### Calculated mean nearest-neighbour distance and formation energy of crystals of space group R-3m that contain cobalt

Here you find 9 crystals of space group R-3m that contain cobalt with their mean nearest-neighbour distance and formation energy, all calculated with PBE using VASP.

| crystal | mean nearest-neighbour distance (Å) | formation energy (eV/atom) |
|---|---|---|
| Co3Cu3Sn2 | 2.564 | 0.12 |
| Nb7Co6 | 2.544 | -0.20 |
| AlCo | 2.493 | -0.25 |
| TaCo3 | 2.490 | -0.24 |
| Al4CoMo | 2.453 | 0.02 |
| AlInFe2Co4 | 2.439 | -0.14 |
| CoNiRu2Si8 | 2.340 | -0.34 |
| Co4NiSi10 | 2.305 | -0.46 |
| LiCo7O8 | 2.093 | -0.81 |

- No crystal in the table has a mean nearest-neighbour distance above that of Co3Cu3Sn2 (2.564 Å) or below that of LiCo7O8 (2.093 Å).
- Crystals with a larger mean nearest-neighbour distance mostly have a higher formation energy as well.
- Not every pair fits. The formation energy of AlCo is lower than that of AlInFe2Co4 (-0.25 eV/atom against -0.14 eV/atom), although the mean nearest-neighbour distance of AlCo is larger (2.493 Å against 2.439 Å).